**Reading a table of crystals that contain oxygen: minimum direct gaps**

Consider the following 9 crystals that contain oxygen. Their minimum direct gaps were calculated using VASP at the revPBE level, and the results are given in the table. Before these calculations were made, each structure was relaxed using r2SCAN. The mean atomic mass listed here is fixed by the formula and is not part of the computed data.

| crystal | structure | mean atomic mass (u) | minimum direct gap (eV) |
|---|---|---|---|
| Si3CO8 | P3 | 18.7 | 6.08 |
| TiSi3O8 | P3 | 21.7 | 4.40 |
| CaTiO3 | Pnma | 27.2 | 2.39 |
| Mg4Zn3O7 | C2/m | 29.0 | 3.01 |
| Cu2O | Cmcm | 47.7 | 1.02 |
| ScTaO4 | Cmc2_1 | 48.3 | 3.68 |
| ZrHf3O8 | Cmmm | 62.9 | 3.83 |
| HfO2 | P4_2/mnm | 70.2 | 4.00 |
| MoPb2O5 | C2/m | 73.8 | 3.02 |

Setting the mean atomic mass against the minimum direct gap, we find no consistent pattern in these crystals. Although Cu2O and ScTaO4 share practically the same mean atomic mass (47.7 u, 48.3 u), their minimum direct gaps of 1.02 eV and 3.68 eV are clearly apart.